Summary of density of states near the Fermi level and volume per atom in crystals that contain nitrogen

PBEsol calculations in GPAW give the density of states near the Fermi level and volume per atom shown below for 19 crystals that contain nitrogen.

```
crystal           DOS within 0.2 eV of the Fermi level (states/eV per atom)  volume per atom (Å³)
ScTi3N4 (Pm-3m)                                                        0.39                  9.71
B3AsN2 (P3m1)                                                          0.10                  8.15
HfVN2F2 (Pm)                                                           0.43                 12.14
AlBSbN (P3m1)                                                          0.11                 14.40
Zr2TiN3 (P-3m1)                                                        0.34                 10.94
GeSnN2 (I-42d)                                                         0.03                 14.21
ZrWMo2N4 (P2/m)                                                        0.44                 10.29
Al3RhN (Pm-3m)                                                         0.28                 12.17
B2SbN (P3m1)                                                           0.25                 11.70
TiCrCN (R3m)                                                           0.75                  8.99
NaSe3N (R-3c)                                                          0.71                 25.71
NbN (Cm)                                                               0.39                 11.60
CdSnN2 (R3m)                                                           0.16                 15.58
WN (C2/m)                                                              0.21                 10.68
Hf2TiCrN4 (Pmm2)                                                       0.39                 10.30
B2AsN (R3m)                                                            0.06                  9.68
HfMoN2 (P4/mmm)                                                        0.62                 10.67
B3SbAs2N2 (P3m1)                                                       0.16                 12.67
WMo2N3 (P-6m2)                                                         0.54                  9.96
```

In this set, the density of states near the Fermi level does not follow the volume per atom in any clear way. With almost equal volumes per atom of 9.71 Å³ and 9.68 Å³, ScTi3N4 and B2AsN still differ clearly in density of states near the Fermi level: 0.39 states/eV per atom against 0.06 states/eV per atom. With 25.71 Å³, NaSe3N tops the table in volume per atom. At the bottom is B3AsN2, with 8.15 Å³.